### Table of computed longitudinal speed of sound and transverse speed of sound for crystals of space group P31m that contain nitrogen

We compute the longitudinal speed of sound and transverse speed of sound of 6 crystals of space group P31m that contain nitrogen with PBE, using Quantum ESPRESSO, and collect the results in the table below. We obtain the mean atomic mass from the chemical formula, not from the calculations.

```
crystal,mean atomic mass (u),longitudinal speed of sound (km/s),transverse speed of sound (km/s)
B6AsP2N3,20.31,10.7,6.65
Al5GaN6,24.06,9.7,5.66
B6As2PN3,23.97,9.4,5.65
Zn3Si2GeN6,34.08,7.3,4.10
ScAl2In3N6,43.95,6.6,3.50
AlGa2In3N6,49.58,6.3,3.44
```

The longitudinal speed of sound and the transverse speed of sound put the crystals in identical order. The longitudinal speed of sound ranges from 6.3 km/s for AlGa2In3N6 to 10.7 km/s for B6AsP2N3.